The table lists maximum zone-centre phonon frequency without LO shift, elastic constant C13 and Poisson's ratio for 10 crystals of four elements. All values were calculated with PBE in GPAW.

| crystal | max. phonon at Γ, no LO shift (cm⁻¹) | C13 (GPa) | Poisson's ratio |
|---|---|---|---|
| TiNbAlC (P-6m2) | 639.6 | 91 | 0.2105 |
| ScAlGaN3 (P3m1) | 695.6 | 90 | 0.2338 |
| YScInN3 (P3m1) | 569.7 | 81 | 0.2626 |
| Na2TaNbO6 (P4/mmm) | 892.8 | 70 | 0.2588 |
| CdMoSnO6 (P312) | 698.8 | 54 | 0.3541 |
| Hg4TeSe2S (P3m1) | 228.7 | 28 | 0.3557 |
| ZnCd2Te2Se (P3m1) | 200.3 | 26 | 0.3229 |
| HfTl2As2S6 (P-3) | 359.4 | 15 | 0.2870 |
| TiTl2As2S6 (P-3) | 352.2 | 14 | 0.2806 |
| K2Ca2BiAs (P4mm) | 199.4 | 13 | 0.2810 |

The highest maximum zone-centre phonon frequency without LO shift belongs to Na2TaNbO6, at 892.8 cm⁻¹. The lowest belongs to K2Ca2BiAs, at 199.4 cm⁻¹. The trend is positive. A higher maximum zone-centre phonon frequency without LO shift usually comes with a higher elastic constant C13.

Compare Na2TaNbO6 with TiNbAlC. The maximum zone-centre phonon frequency without LO shift of Na2TaNbO6 is higher, at 892.8 cm⁻¹ against 639.6 cm⁻¹. The elastic constant C13 of Na2TaNbO6 is lower, at 70 GPa against 91 GPa. This breaks the trend. One more case is CdMoSnO6 against YScInN3. For maximum zone-centre phonon frequency without LO shift, CdMoSnO6 has 698.8 cm⁻¹ and YScInN3 has 569.7 cm⁻¹. For elastic constant C13, CdMoSnO6 has 54 GPa and YScInN3 has 81 GPa. CdMoSnO6 thus combines the higher maximum zone-centre phonon frequency without LO shift with the lower elastic constant C13. ScAlGaN3 and CdMoSnO6 have nearly the same maximum zone-centre phonon frequency without LO shift: 695.6 cm⁻¹ and 698.8 cm⁻¹. Their elastic constants C13 differ clearly: 90 GPa and 54 GPa. Mean maximum zone-centre phonon frequency without LO shift: 303.7 cm⁻¹ for the 3 crystals that contain arsenic, 560.8 cm⁻¹ for all others.